## Mean nearest-neighbour distance and density of crystals of two elements from calculation

Calculations with AM05 in VASP 6.6.1 supplied the mean nearest-neighbour distance and density shown here for 17 crystals of two elements. Unlike the other columns, the mean atomic mass comes directly from the formula, not from calculation.

| crystal | mean nearest-neighbour distance (Å) | mean atomic mass (u) | density (g/cm³) |
|---|---|---|---|
| CaF2 (fluorite) | 2.3579 | 26 | 3.2 |
| TiC (zinc blende) | 2.0283 | 30 | 3.9 |
| Be12Pt (I4/mmm) | 2.1504 | 23 | 4.6 |
| WS3 (ReO3 type) | 2.3190 | 70 | 4.7 |
| BaO2 (I4/mmm) | 1.8690 | 56 | 5.8 |
| WSe3 (ReO3 type) | 2.4445 | 105 | 6.0 |
| ZrO2 (Pca2_1) | 2.0667 | 41 | 6.1 |
| LiAg (CsCl type) | 2.6977 | 57 | 6.3 |
| Cr3Si (Pm-3n) | 2.2912 | 46 | 6.9 |
| VCr3 (Fm-3m) | 2.4554 | 52 | 7.5 |
| TiNi3 (Cu3Au type) | 2.5124 | 56 | 8.3 |
| Nb3Bi (Pm-3n) | 2.7277 | 122 | 10.9 |
| TiTa (P4/mmm) | 2.7539 | 114 | 11.0 |
| AgPd (Pmmn) | 2.7525 | 107 | 11.5 |
| AgRu3 (I4/mmm) | 2.6633 | 103 | 12.2 |
| PtSn (NiAs type) | 2.7270 | 157 | 13.1 |
| TaRe2 (CdI2 type) | 2.6958 | 184 | 19.9 |

Values of density range from 3.2 g/cm³ for CaF2 up to 19.9 g/cm³ for TaRe2. Density and mean atomic mass tend to rise together here: where the density is higher, the mean atomic mass is usually higher too.

Cr3Si and WS3 run against this tendency: Cr3Si has the higher density of the two (6.9 g/cm³ against 4.7 g/cm³), yet its mean atomic mass is lower (46 u against 70 u). More room per atom decides the case of WS3 and Cr3Si: 24.9 Å³ against 11.0 Å³. With density equal to mean atomic mass over volume per atom, this makes WS3 the less dense crystal despite its heavier atoms.